## Computed formation energy, bulk modulus, mean nearest-neighbour distance and Young's modulus of crystals that contain antimony

Using VASP with PBE, we computed the formation energy, bulk modulus, mean nearest-neighbour distance and Young's modulus of 10 crystals that contain antimony. The results are listed in the table.

```
crystal                    formation energy (eV/atom)  bulk modulus (GPa)  mean nearest-neighbour distance (Å)  Young's modulus (GPa)
NaSbO3 (cubic perovskite)                     -1.4709               143.5                               2.1447                  252.1
TiCoSb (half-Heusler)                         -0.6587               141.7                               2.5503                  191.4
Zr2Rh2BiSb (R3m)                              -0.8545               129.7                               2.7302                  149.7
PbSbAsO6 (P312)                               -1.3468               102.8                               1.9767                  123.4
Ca6BiSbN2 (Fm-3m)                             -1.0630                56.0                               2.6500                  112.0
HgSbAsO6 (P312)                               -1.0658               111.0                               1.9558                   84.5
AlGa3Sb4 (P-4m2)                              -0.1582                45.2                               2.6919                   69.7
Al2GaIn2Sb5 (R3m)                             -0.1262                42.5                               2.7376                   56.9
HgSb4 (P2_1/c)                                 0.0629                18.8                               2.8399                   22.6
K4AgAuSb2 (C2/m)                              -0.4692                17.2                               3.1457                   21.9
```

When the crystals were compared, those with a larger mean nearest-neighbour distance mostly also had a higher formation energy. The trend was broken by NaSbO3 and HgSbAsO6: although the mean nearest-neighbour distance of NaSbO3 (2.1447 Å) was larger than that of HgSbAsO6 (1.9558 Å), its formation energy (-1.4709 eV/atom) was lower than that of HgSbAsO6 (-1.0658 eV/atom). A second departure from the tendency appeared for K4AgAuSb2 against Al2GaIn2Sb5. The larger mean nearest-neighbour distance belonged to K4AgAuSb2 (3.1457 Å, compared with 2.7376 Å for Al2GaIn2Sb5), but the formation energy we calculated for K4AgAuSb2 (-0.4692 eV/atom) is lower than that for Al2GaIn2Sb5 (-0.1262 eV/atom). For Ca6BiSbN2 and AlGa3Sb4, the mean nearest-neighbour distance was nearly equal, 2.6500 Å against 2.6919 Å, yet the formation energy differed clearly, -1.0630 eV/atom against -0.1582 eV/atom. The mean nearest-neighbour distance ranged from 1.9558 Å for HgSbAsO6 to 3.1457 Å for K4AgAuSb2.